For 15 crystals of space group Imm2 that contain oxygen, the table gives the band gaps as calculated with HSE06@PBE in GPAW. Before these calculations, the structures were relaxed with PBEsol. The column of mean atomic mass is derived from the formula and is not a result of the calculations.

```
crystal,band gap (eV),mean atomic mass (u)
Mg3Be2O5,5.816,17.09
CaHfAl2O6,6.104,36.85
Hf2SiPbO8,2.724,60.02
Sr6GeCO2,1.212,64.24
SrHfGa2O6,4.718,50.16
Sn2Pb4P2O13,1.992,63.63
LaYAl2O6,6.087,37.78
BaZrAl2O6,5.251,37.85
CsRbO2,3.479,62.59
ZrSi2GeO8,4.555,29.00
MgZrAl2O6,5.662,26.55
BaSrPdO3,2.123,63.23
Zn2CdO3,1.729,48.53
BaHfAl2O6,5.700,46.58
HfSiGePbO8,2.409,51.20
```

A higher mean atomic mass generally goes with a smaller band gap. Compare CsRbO2 with Zn2CdO3: the mean atomic mass is 62.59 u and 48.53 u, so CsRbO2 has the higher mean atomic mass. The band gap of CsRbO2 (3.479 eV) is nevertheless larger than that of Zn2CdO3 (1.729 eV).

Likewise, BaHfAl2O6 has a higher mean atomic mass than ZrSi2GeO8 (46.58 u vs. 29.00 u) and nevertheless a larger band gap (5.700 eV vs. 4.555 eV). The band gap ranges from 1.212 eV for Sr6GeCO2 to 6.104 eV for CaHfAl2O6. Mean band gap: 5.761 eV for the 5 crystals that contain aluminium, 3.076 eV for the rest.